For 8 crystals of space group Pm-3n, Poisson's ratio, lattice parameter a, elastic constant C11 and transverse speed of sound were calculated with SevenNet-0 using SevenNet 0.13.0. The results are listed below.

```
crystal  Poisson's ratio   a (Å)  C11 (GPa)  transverse speed of sound (km/s)
ReMo3              0.385  5.0218     466.97                               2.5
Ta3Sb              0.340  5.3024     327.35                               2.3
Nb3Co              0.387  5.0773     287.36                               2.4
Ta3Au              0.406  5.2485     285.49                               1.5
Nb3Hg              0.388  5.3107     259.98                               2.0
Nb3Ni              0.395  5.1062     257.62                               2.2
V3Ni               0.378  4.6794     212.05                               2.5
MgZr3              0.403  5.6622     116.79                               1.7
```

The table shows a tendency for transverse speed of sound to be lower where Poisson's ratio is higher. Compare ReMo3 and Ta3Sb: ReMo3 has the higher Poisson's ratio (0.385, 0.340), yet its transverse speed of sound of 2.5 km/s is higher than that of Ta3Sb, 2.3 km/s. The highest Poisson's ratio in the table belongs to Ta3Au at 0.406, the lowest to Ta3Sb at 0.340.